Calculated formation energy, shear modulus and bulk modulus for crystals of space group P-6m2

Below are the formation energy, shear modulus and bulk modulus for 15 crystals of space group P-6m2. All values come from PET-OMAD-S calculations that I ran in UPET 0.3.1.

| crystal | formation energy (eV/atom) | shear modulus (GPa) | bulk modulus (GPa) |
|---|---|---|---|
| SrCa7 | 0.0127 | 7.78 | 16.9 |
| Na8MgIn3Pb4 | -0.1250 | 8.41 | 19.7 |
| Li2AgAuSn2 | -0.3580 | 8.84 | 62.9 |
| Li7Zn | -0.0319 | 9.96 | 17.3 |
| Sn2SbI | -0.2007 | 16.02 | 33.6 |
| Ba2Cu2SbP | -0.6828 | 27.85 | 52.8 |
| GaIr2Pb | 0.1275 | 33.09 | 150.9 |
| GaIr2Sn | -0.1683 | 38.86 | 165.0 |
| ZnCu6Ge | -0.0655 | 45.21 | 134.1 |
| HfNbC2 | -0.2191 | 68.20 | 233.1 |
| TiTaSi2 | -0.4671 | 72.32 | 161.8 |
| Sc3AlN4 | -1.7429 | 78.64 | 171.2 |
| Zr2HfTiN4 | -1.8786 | 143.78 | 243.3 |
| HfTaC2 | -0.7287 | 155.88 | 264.4 |
| Ta2NbN3 | -1.3561 | 196.00 | 309.0 |

GaIr2Pb has the highest formation energy in the table, at 0.1275 eV/atom, and Zr2HfTiN4 the lowest formation energy, at -1.8786 eV/atom. Crystals with a higher shear modulus tend to have a lower formation energy, though not in every case. An example against the trend: ZnCu6Ge has a higher shear modulus than Li2AgAuSn2, 45.21 GPa compared with 8.84 GPa, and still a higher formation energy, -0.0655 eV/atom compared with -0.3580 eV/atom. Mean formation energy: -1.6592 eV/atom for the 3 crystals that contain nitrogen, -0.2422 eV/atom for the others.